Calculated densities of states near the Fermi level, crystals of space group P6_3/mmc

For 8 crystals of space group P6_3/mmc, the densities of states near the Fermi level were calculated with SCAN using VASP. The results are tabulated below. The crystal structures had been relaxed with PBEsol before these calculations. The mean atomic mass in the table was not calculated in these runs. It follows from the formula.

```
crystal  DOS within 0.2 eV of the Fermi level (states/eV per atom)  mean atomic mass (u)
GaAu2                                                          0.3                 154.6
Pt2Ge                                                          0.5                 154.3
PdIrGe                                                         0.5                 123.8
IrRuGe                                                         0.6                 122.0
BaInAs                                                         0.5                 109.0
AgGeB                                                          0.1                  63.8
KSmO2                                                          1.4                  55.4
InFeO3                                                         0.2                  43.7
```

Of the crystals in the table, KSmO2 had the highest density of states near the Fermi level (1.4 states/eV per atom) and AgGeB the lowest density of states near the Fermi level (0.1 states/eV per atom). The density of states near the Fermi level and the mean atomic mass did not follow each other in any clear way here.